## Maximum atomic spin moment and gap between filled and empty levels for nitrogen-doped crystals that contain oxygen

This table holds 10 nitrogen-doped crystals that contain oxygen. Its columns give the maximum atomic spin moment and gap between filled and empty levels. All values came from PBEsol calculations in SIESTA. Before these calculations, the structures were relaxed with PBE.

```
crystal    crystal structure                     defect  max. spin moment of an atom (μB)  gap between filled and empty levels (eV)
La5YO9                    R3  N-doped, cell of 30 atoms                              0.55                                     0.000
Mg5ZnO6                 C2/m  N-doped, cell of 24 atoms                              0.60                                     0.000
ZrO2                  P2_1/c  N-doped, cell of 24 atoms                              0.62                                     0.329
MgZnO2                 P-4m2  N-doped, cell of 32 atoms                              0.64                                     0.159
HfTi2GeO8               P2/m  N-doped, cell of 24 atoms                              0.69                                     0.389
TiO2                    Pnma  N-doped, cell of 24 atoms                              0.70                                     0.383
ZnSiO3                  C2/m  N-doped, cell of 30 atoms                              0.71                                     1.155
ZnBe3O4                 Amm2  N-doped, cell of 32 atoms                              0.74                                     0.590
Ta2O5                   Cmmm  N-doped, cell of 28 atoms                              0.75                                     0.472
SnSiO4                C222_1  N-doped, cell of 24 atoms                              0.77                                     0.931
```

A larger gap between filled and empty levels generally went with a larger maximum atomic spin moment. This was a tendency, not a strict rule. An exception appeared with N-doped ZnSiO3. Its gap between filled and empty levels of 1.155 eV exceeded the 0.472 eV of N-doped Ta2O5. Its maximum atomic spin moment of 0.71 μB was nonetheless smaller than that of N-doped Ta2O5, which was 0.75 μB.